This memo covers 8 selenium-doped crystals that contain phosphorus. For each one the table gives distance to the site's neighbours and maximum gap near the Fermi level, as calculated with r2SCAN in VASP.

| crystal | crystal structure | defect | mean distance to neighbours (Å) | max. gap near the Fermi level (eV) |
|---|---|---|---|---|
| Al2GaInP4 | R3m | Se-doped, cell of 32 atoms | 2.540 | 1.20 |
| Al2In2AsP3 | Pm | Se-doped, cell of 32 atoms | 2.625 | 1.44 |
| AlP | zinc blende | Se-doped, cell of 54 atoms | 2.519 | 1.93 |
| In7As4P3 | R3 | Se-doped, cell of 28 atoms | 2.750 | 0.32 |
| ZnGaPS | R3m | Se-doped, cell of 28 atoms | 2.455 | 2.26 |
| PbPTe3 | – | Se-doped, sheet, cell of 30 atoms | 2.736 | 0.45 |
| Al4As3P | R3m | Se-doped, cell of 32 atoms | 2.551 | 1.35 |
| Al5As3P2 | R3m | Se-doped, cell of 30 atoms | 2.531 | 1.61 |

Sorting by maximum gap near the Fermi level mostly sorts by distance to the site's neighbours in reverse: crystals with a larger maximum gap near the Fermi level generally show a smaller distance to the site's neighbours. Se-doped Al2In2AsP3 goes against this: its maximum gap near the Fermi level is larger than that of Se-doped Al2GaInP4 (1.44 eV against 1.20 eV), yet its distance to the site's neighbours is larger (2.625 Å against 2.540 Å). For maximum gap near the Fermi level, the range runs from 0.32 eV for Se-doped In7As4P3 up to 2.26 eV for Se-doped ZnGaPS.